For 10 crystals that contain chlorine, the band gaps were calculated with r2SCAN using Quantum ESPRESSO, and the results are collected below. Before these calculations, all structures had been relaxed with PBEsol. Keep in mind that the mean atomic mass comes straight from the formula, not from the calculations.

| crystal | structure | band gap (eV) | mean atomic mass (u) |
|---|---|---|---|
| CuAgCl2 | P3m1 | 0.755 | 60.58 |
| CuCl | zinc blende | 1.133 | 49.50 |
| Ag6ICl5 | Cmmm | 1.161 | 79.28 |
| CuCl | wurtzite | 1.184 | 49.50 |
| Rb2PdCl6 | Fm-3m | 1.446 | 54.45 |
| CsRbPdCl6 | F-43m | 1.551 | 59.72 |
| Cs4IClF2 | P4/m | 3.857 | 91.50 |
| Cs3CdCl5 | I4/mcm | 4.108 | 76.49 |
| RbCl | P6_3/mmc | 5.140 | 60.46 |
| KNa2Cl3 | Immm | 5.750 | 31.90 |

Knowing the mean atomic mass of a crystal in this table tells you little about its band gap. KNa2Cl3 has the largest band gap in the table, at 5.750 eV, and CuAgCl2 the smallest, at 0.755 eV. On average, the band gap comes to 1.024 eV for the 3 crystals that contain copper and to 3.288 eV for the remaining ones.